## Maximum zone-centre phonon frequency without LO shift, minimum optical phonon frequency and density across crystals that contain sulfur

Let me start with what is in the table: 6 crystals that contain sulfur and their maximum zone-centre phonon frequency without LO shift, minimum optical phonon frequency and density, each value from a VASP 6.6.1 calculation with r2SCAN.

```
crystal,structure,"max. phonon at Γ, no LO shift (cm⁻¹)",min. optical phonon at Γ (cm⁻¹),density (g/cm³)
Cu2HgSiTe3S,Cm,452.35,26.32,6.2
Cd2SeS,R3m,262.96,37.58,5.1
SnS2,Fd-3m,322.44,63.94,4.3
RbYS2,R-3m,273.78,78.07,3.6
Be2SeS,I-42d,634.56,166.17,3.4
InAsS4,I-4,411.45,76.53,3.3
```

Broadly, crystals with a higher density have a lower minimum optical phonon frequency, though not every pair follows this. Take RbYS2 and InAsS4, though. The density of RbYS2 is higher, 3.6 g/cm³ to 3.3 g/cm³, but its minimum optical phonon frequency, at 78.07 cm⁻¹, is higher than the 76.53 cm⁻¹ of InAsS4. Of all the crystals here, Cu2HgSiTe3S gives the highest density, 6.2 g/cm³, and InAsS4 the lowest density, 3.3 g/cm³.